**Crystals of space group Cm: band gap and formation energy**

Here we look at 9 crystals of space group Cm. The table shows their band gap and formation energy. We calculated these values with rev-vdW-DF2, using VASP 6.6.1.

```
crystal        band gap (eV)  formation energy (eV/atom)
WMoN3F3                  0.0                       -1.12
YAl3B2N6                 1.0                       -1.01
Nb4TeSe4S3               0.0                       -0.94
ICl3F12                  1.4                       -0.92
Al3B3AsN5                0.0                       -0.61
Re2Mo2Se7S               0.0                       -0.47
Mn2As3P2BrCl2            0.0                       -0.28
W2Te3S                   0.8                       -0.25
Sb4Te5Se                 0.0                       -0.11
```

Next, compare the band gap with the formation energy. In this table, the two show no clear relation. The formation energy is highest for Sb4Te5Se. Its value is -0.11 eV/atom. The formation energy is lowest for WMoN3F3. Its value is -1.12 eV/atom. Some crystals contain nitrogen. There are 3 of them. On average, their formation energy is -0.91 eV/atom. For the others, the average is -0.49 eV/atom.